The volume per atom and lattice parameter b of 16 crystals of space group Pm that contain sulfur were calculated with PBE+D3(BJ) in VASP and are tabulated below.

```
crystal        volume per atom (Å³)  b (Å)
Bi2Sb6Te6SeS5                28.078   4.11
Bi4Se5S                      27.803   4.12
Ga2In6Se5S3                  27.084   3.90
Bi2Sb2Se3S3                  25.859   4.01
Sb8TeSe4S7                   25.184   3.92
HfSn3Se5S3                   24.315   3.74
Sn4Se3S5                     23.792   3.73
ZrWTe2S2                     23.392   3.40
W3MoTe6S2                    23.024   3.36
ZrHfSe3S3                    21.538   3.65
VSnSe2S2                     21.322   3.46
HfPtSe2S2                    20.948   3.65
WMo3Te4S4                    20.660   3.31
W3MoTeSe4S3                  19.448   3.26
Nb3MoSe3S5                   19.229   3.31
ReMoSeS3                     17.598   3.14
```

Of the crystals listed, Bi4Se5S has the largest lattice parameter b (4.12 Å) and ReMoSeS3 the smallest lattice parameter b (3.14 Å). Crystals with a larger volume per atom generally have a larger lattice parameter b. Although the volume per atom of W3MoTe6S2 is larger than that of HfPtSe2S2 (23.024 Å³ against 20.948 Å³), its lattice parameter b is smaller (3.36 Å against 3.65 Å). A second deviation occurs between ZrWTe2S2 and ZrHfSe3S3, where the larger volume per atom belongs to ZrWTe2S2 (23.392 Å³ against 21.538 Å³) but the lattice parameter b of ZrWTe2S2, 3.40 Å, is smaller than that of ZrHfSe3S3, 3.65 Å. Crystals that contain bismuth, 3 in number, average a lattice parameter b of 4.08 Å, the others 3.53 Å.